### Calculated mean nearest-neighbour distance and surface energy of films that contain palladium

For 10 films that contain palladium, the mean nearest-neighbour distance and surface energy were calculated in UPET with PET-OMat-S. The results are tabulated here.

```
crystal,crystal structure,film,mean nearest-neighbour distance (Å),surface energy (J/m²)
PdIr4(100),C2/m,11.9 Å,2.6502,2.417
NiPd(110),P4/mmm,7.5 Å,2.5683,1.769
FePd(11-20),R-3m,6.7 Å,2.5706,1.744
NiPdSi2(001),P2_1/m,11.8 Å,2.3175,1.425
ZnPd2(010),Pnma,4.2 Å,2.5879,1.292
NiPdSiGe(100),Pmn2_1,10.0 Å,2.3551,1.187
LiPd(11-20),WC type,9.6 Å,2.6036,1.078
PdGe(001),Pnma,9.5 Å,2.5212,0.989
NiPdSn2(100),Pmn2_1,5.8 Å,2.5757,0.966
CaPd2P2(100),I4/mmm,6.2 Å,2.4504,0.849
```

Across these crystals, the surface energy does not follow the mean nearest-neighbour distance in any clear way.